# Substitution energy and maximum gap near the Fermi level of point defects in crystals that contain antimony

Here you find 11 point defects in crystals that contain antimony with their substitution energy and maximum gap near the Fermi level, all calculated with r2SCAN+rVV10 using the unnamed code.

| crystal | crystal structure | defect | substitution energy (eV) | max. gap near the Fermi level (eV) |
|---|---|---|---|---|
| Bi4Sb2Te8S | C2/m | Mg-doped, cell of 30 atoms | −1.2 | 0.7 |
| BiSbTe2Se | P1 | Sn-doped, cell of 30 atoms | 0.2 | 0.4 |
| SnSb2Te4 | R-3m | Bi-doped, cell of 28 atoms | 0.7 | 0.3 |
| GeSb4Te7 | P-3m1 | Cd-doped, cell of 48 atoms | −0.5 | 0.5 |
| Bi3SbTe5Se | Cm | Hg-doped, cell of 40 atoms | 0.5 | 0.6 |
| PbSbS2Br | C2/m | P-doped, cell of 30 atoms | 1.9 | 1.0 |
| Sb2Te2Se | R-3m | Pb-doped, cell of 35 atoms | −0.4 | 0.3 |
| GeSb2Te4 | R3m | Zn-doped, cell of 28 atoms | −0.6 | 0.5 |
| MgTiNi2Sb2 | I-42d | Cu-doped, cell of 24 atoms | 1.4 | 0.4 |
| SnSb2Te2Se2 | R3m | Li-doped, cell of 28 atoms | −1.1 | 0.2 |
| GeSb4Te6S | P-3m1 | Bi-doped, cell of 36 atoms | −0.3 | 0.3 |

No crystal in the table has a maximum gap near the Fermi level above that of P-doped PbSbS2Br (1.0 eV) or below that of Li-doped SnSb2Te2Se2 (0.2 eV). Sorting the table by substitution energy does not bring the maximum gap near the Fermi level values into any recognizable order. Averaged over the 3 crystals that contain sulfur, the maximum gap near the Fermi level is 0.7 eV, against 0.4 eV for the rest. For the defect energies, the defects are neutral and any atom added or removed is exchanged with its pure element.